We calculated the volume per atom and longitudinal speed of sound of 10 crystals of two elements with AM05 in SIESTA 5.4.2. The results are collected in the table below.

```
crystal	volume per atom (Å³)	longitudinal speed of sound (km/s)
AlN (wurtzite)	10.503	10.516
NbN (I4_1md)	10.672	9.051
Ni3Au (Cu3Au type)	11.982	4.885
LiAg7 (Fm-3m)	16.554	3.951
NbAs (I4_1md)	17.254	6.148
MgAg (CsCl type)	17.899	4.385
InAg3 (Cu3Au type)	18.120	3.627
YP (rock salt)	22.031	6.196
YBi (rock salt)	30.479	3.624
CsI (CsCl type)	48.176	2.185
```

The largest volume per atom in the table belongs to CsI (48.176 Å³), and the smallest to AlN (10.503 Å³). When the crystals are compared by volume per atom, those with a larger volume per atom mostly have a lower longitudinal speed of sound. Compare YP and LiAg7. YP has the larger volume per atom, 22.031 Å³ against 16.554 Å³. Its longitudinal speed of sound, however, is higher: 6.196 km/s against 3.951 km/s.